# Young's modulus, longitudinal speed of sound, density and transverse speed of sound of crystals that contain hafnium

MACE-MPA-0 calculations in MACE 0.3.16 supplied the Young's modulus, longitudinal speed of sound, density and transverse speed of sound of the 18 crystals that contain hafnium in the following table.

```
crystal,structure,Young's modulus (GPa),longitudinal speed of sound (km/s),density (g/cm³),transverse speed of sound (km/s)
ZrHf2CrN4,Pmm2,286,6.090,10.4,3.3
Hf2ZnCdO6,R3,97,4.771,8.3,2.1
HfTiN2,C2/m,339,6.634,9.8,3.7
ScHf2Nb,Pmm2,99,4.090,9.6,2.0
Hf3Sn3N8,Imm2,190,5.402,8.9,2.9
Zr3HfTi2N6,Amm2,331,7.543,7.7,4.1
Hf2TiNbO8,Cmmm,219,6.584,7.1,3.4
Zr3Hf3O2,P1,153,4.840,9.8,2.4
Hf3Nb5N8,Fmm2,430,7.261,10.4,4.0
ZrHfNO,R3m,190,5.566,10.1,2.6
Sr2ZrHfO6,Pmm2,158,5.997,6.2,3.1
Zr2HfTaO8,C222,79,5.351,6.6,2.1
HfTi2Si3O12,P1,46,4.071,3.0,2.5
Hf2Ti2C3N,R-3m,448,7.439,9.2,4.5
HfTi2NbO8,C2/m,214,7.076,5.9,3.7
Hf4TiO10,C2/m,277,6.346,9.6,3.3
Hf3TiB4,Cmmm,236,5.670,9.5,3.1
Hf2AlPt,Pmmm,132,3.964,13.1,1.9
```

Hf2Ti2C3N shows the highest transverse speed of sound in the table (4.5 km/s), Hf2AlPt the lowest (1.9 km/s). On the whole, the transverse speed of sound is higher where the longitudinal speed of sound is higher. An exception is Zr2HfTaO8: its longitudinal speed of sound is higher than that of HfTi2Si3O12 (5.351 km/s against 4.071 km/s), yet its transverse speed of sound is lower (2.1 km/s against 2.5 km/s). Dividing the table by whether the crystals contain titanium gives a mean transverse speed of sound of 3.5 km/s for the 8 that do and 2.6 km/s for those that do not.

Whether all of these crystals can actually be made is not established by calculations of this kind, and some exist only as theoretical structures.